# Table of surface energy and mean nearest-neighbour distance across films with (110) faces that contain calcium

For 13 films with (110) faces that contain calcium we calculated the surface energy and mean nearest-neighbour distance with PET-OMat-S, using UPET 0.3.1. The results are collected in the table below.

| crystal | crystal structure | film | surface energy (J/m²) | mean nearest-neighbour distance (Å) |
|---|---|---|---|---|
| CaB6(110) | Pm-3m | 11.7 Å | 2.8 | 1.8599 |
| Ca2AuN(110) | Cmcm | 10.3 Å | 0.9 | 2.4476 |
| Ba2CaOsO6(110) | Fm-3m | 6.0 Å | 0.9 | 2.1231 |
| CaMgGe(110) | half-Heusler | 19.2 Å | 0.7 | 2.8851 |
| CaTe(110) | rock salt | 11.1 Å | 0.6 | 3.1291 |
| Ca3BN3(110) | P4/mmm | 7.6 Å | 0.6 | 1.8922 |
| Ca2ZnN2(110) | I4/mmm | 10.0 Å | 0.6 | 2.0619 |
| Ca(110) | fcc | 9.6 Å | 0.5 | 3.8495 |
| CaCrO4(110) | I4_1/amd | 5.2 Å | 0.4 | 1.7679 |
| SrCaN(110) | P2/m | 9.5 Å | 0.4 | 2.4175 |
| SrCa(110) | P4/mmm | 11.5 Å | 0.3 | 3.9938 |
| CaGa2C2(110) | P2/m | 7.7 Å | 0.3 | 2.0518 |
| Cs2CaZnBr6(110) | Fm-3m | 11.8 Å | 0.2 | 2.8332 |

In this table, surface energy and mean nearest-neighbour distance show no clear relation to each other. The largest mean nearest-neighbour distance in the table belongs to SrCa(110), and the smallest mean nearest-neighbour distance belongs to CaCrO4(110).